Minimum optical phonon frequency, bulk modulus, Poisson's ratio and Debye temperature for a set of crystals that contain nickel

Listed here are 13 crystals that contain nickel together with their minimum optical phonon frequency, bulk modulus, Poisson's ratio and Debye temperature, each calculated with MACE-MPA-0 in MACE.

| crystal | min. optical phonon at Γ (cm⁻¹) | bulk modulus (GPa) | Poisson's ratio | elastic Debye temperature (K) |
|---|---|---|---|---|
| Ni3Pd (Pmmm) | 122.11 | 189 | 0.320 | 410.4 |
| Zr4CoNi3Si4 (Pm) | 100.59 | 158 | 0.275 | 479.9 |
| Fe2NiIr (P3m1) | 31.90 | 189 | 0.354 | 325.7 |
| Ni2Si5 (P4/mmm) | 38.02 | 128 | 0.314 | 484.2 |
| Hf2NiIr (P4/mmm) | 46.12 | 160 | 0.415 | 183.3 |
| MnNi9PtRu (P4mm) | 86.35 | 204 | 0.300 | 441.7 |
| Co4NiPt2 (C2/m) | 80.28 | 220 | 0.313 | 386.5 |
| Ni3Pd (Cu3Au type) | 149.72 | 193 | 0.301 | 438.1 |
| ZnFeCo2Ni4 (Pmm2) | 133.48 | 181 | 0.302 | 457.0 |
| Fe2Ni3Au3 (P-4m2) | 66.31 | 162 | 0.357 | 275.4 |
| Fe5NiPt2 (Cmmm) | 79.18 | 179 | 0.338 | 335.8 |
| FeNiBi2 (Cmmm) | 27.37 | 79 | 0.359 | 184.6 |
| In3Ni2Cu (Cmmm) | 60.89 | 87 | 0.292 | 288.8 |

Crystals with a higher Poisson's ratio tend to have a lower Debye temperature. Ni2Si5 and In3Ni2Cu run against this tendency. Ni2Si5 has the higher Poisson's ratio of the two (0.314 against 0.292), yet its Debye temperature is higher (484.2 K against 288.8 K).

These results do not indicate whether every crystal listed can be prepared, and some are purely hypothetical.